The table lists band gap and electron affinity for 7 sheets that contain bismuth, calculated with r2SCAN in GPAW. Before this step, each structure was relaxed with PBE.

```
crystal    band gap (eV)  electron affinity (eV)
VBiBr6              0.75                     5.8
InGeBiSe4           0.93                     5.0
GaGeBiSe4           0.74                     4.8
GeBiSbSe4           1.01                     4.7
MnBi2Se4            0.97                     4.6
PbBi2Te4            1.32                     4.4
GeBi2Te4            1.23                     4.2
```

Of all entries, PbBi2Te4 shows the largest band gap (1.32 eV) and GaGeBiSe4 the smallest (0.74 eV). Crystals with a larger electron affinity mostly have a smaller band gap. VBiBr6 and GaGeBiSe4 break the pattern. Electron affinity: 5.8 eV for VBiBr6, 4.8 eV for GaGeBiSe4. Band gap: 0.75 eV for VBiBr6, 0.74 eV for GaGeBiSe4, so the band gap of VBiBr6 is larger.